SIESTA was used to compute the density, density of states near the Fermi level and lattice parameter a of 16 crystals of space group Pm-3n with PBE. The table collects the results. The mean atomic mass is bookkeeping. It follows from the formula of each crystal.

```
crystal	mean atomic mass (u)	density (g/cm³)	DOS within 0.2 eV of the Fermi level (states/eV per atom)	a (Å)
Na	23.0	1.0	0.44	6.66
V3Al	45.0	5.3	1.95	4.82
V3Si	45.2	5.7	1.51	4.71
Ti3Sb	66.3	6.1	1.70	5.24
V3Sn	67.9	7.3	1.48	4.98
NbGe3	77.7	7.3	1.12	5.21
MoGe3	78.5	7.8	0.57	5.11
Ti3Ir	84.0	8.8	1.39	5.02
Ti3Pt	84.7	8.8	1.24	5.05
Ti3Hg	86.0	8.2	0.88	5.20
Mo3Ge	90.1	9.7	0.54	4.97
Zr3Sn	98.1	7.2	1.42	5.65
Nb3Os	117.2	11.3	0.67	5.17
Nb3Ir	117.7	11.4	0.67	5.16
Nb3Au	118.9	11.0	1.48	5.24
OsMo3	119.5	12.7	1.06	4.99
```

Crystals with a higher mean atomic mass mostly have a higher density as well. The rule is not strict, though. Not every crystal fits. Zr3Sn has a higher mean atomic mass than Ti3Ir, 98.1 u against 84.0 u. Yet its density is lower, 7.2 g/cm³ against 8.8 g/cm³.

Why is Zr3Sn less dense than Ti3Ir, when its atoms are heavier? They take up more room: 22.59 Å³ per atom against 15.79 Å³. That extra room more than makes up for the extra mass. Split the table in two. The 4 crystals that contain niobium average 10.2 g/cm³ in density, the rest 7.4 g/cm³.